### Crystals that contain sodium: calculated effective electron mass and band gap

For 8 crystals that contain sodium, the effective electron mass and band gap were calculated with PBE. The program used was VASP 6.6.1. The table below shows the results. The crystal structures were relaxed beforehand with a different method, PBEsol. The column with the mean atomic mass was not calculated. It is obtained from the formula of each crystal. A band gap from PBE is usually smaller than the measured band gap of the same crystal.

| crystal | mean atomic mass (u) | electron mass (mₑ) | band gap (eV) |
|---|---|---|---|
| Na5LiS6 (Amm2) | 26.2 | 0.343 | 0.7 |
| Na2BeO2 (I4/mmm) | 17.4 | 0.436 | 2.5 |
| NaLiCl2 (P4/mmm) | 25.2 | 0.433 | 5.7 |
| Na3LiS4 (P-6m2) | 25.5 | 0.431 | 1.2 |
| K2Na3I5 (I4/mmm) | 78.2 | 0.299 | 3.7 |
| Na2TiO3 (C2/c) | 23.6 | 2.696 | 3.4 |
| NaLiS2 (C2/m) | 23.5 | 0.552 | 1.4 |
| NaHO (Pbcm) | 13.3 | 0.435 | 3.5 |

In general, the effective electron mass is smaller where the mean atomic mass is higher, although there are exceptions. Compare Na2TiO3 and NaHO. Na2TiO3 has the higher mean atomic mass, 23.6 u against 13.3 u. Its effective electron mass, however, is larger: 2.696 mₑ against 0.435 mₑ. If we take the 3 crystals that contain oxygen, their average effective electron mass is 1.189 mₑ. The remaining crystals average 0.412 mₑ. Of all crystals in the table, Na2TiO3 has the largest effective electron mass and K2Na3I5 the smallest.